For 8 crystals of space group R3m that contain nitrogen we calculated the basal-plane lattice thermal conductivity at 300 K and mean nearest-neighbour distance with PET-OMat-S+D3(BJ), using UPET 0.3.1, and collected the results in the table below. No calculation went into the mean atomic mass. It is derived from the formula of each crystal.

| crystal | mean atomic mass (u) | basal-plane lattice thermal conductivity at 300 K (W/(m K)) | mean nearest-neighbour distance (Å) |
|---|---|---|---|
| ScGaIn2N4 | 50.04 | 5 | 2.24 |
| ScAlIn2N4 | 44.70 | 7 | 2.21 |
| YScIn2N4 | 52.44 | 8 | 2.32 |
| AlBN2 | 16.45 | 27 | 1.64 |
| ScAlN2 | 24.99 | 95 | 1.95 |
| InAlN2 | 42.45 | 95 | 1.95 |
| GaAlN2 | 31.18 | 171 | 1.90 |
| AlN | 20.49 | 248 | 1.89 |

The mean nearest-neighbour distance and the basal-plane lattice thermal conductivity at 300 K mostly move in opposite directions: a larger mean nearest-neighbour distance usually comes with a lower basal-plane lattice thermal conductivity at 300 K. GaAlN2 and AlBN2 are an example where the tendency fails: the mean nearest-neighbour distance of GaAlN2 is larger (1.90 Å against 1.64 Å), and still its basal-plane lattice thermal conductivity at 300 K, 171 W/(m K), is higher than the 27 W/(m K) found for AlBN2. The basal-plane lattice thermal conductivity at 300 K ranges from 5 W/(m K) for ScGaIn2N4 to 248 W/(m K) for AlN. The mean basal-plane lattice thermal conductivity at 300 K is 29 W/(m K) among the 4 crystals that contain indium and 135 W/(m K) among the others.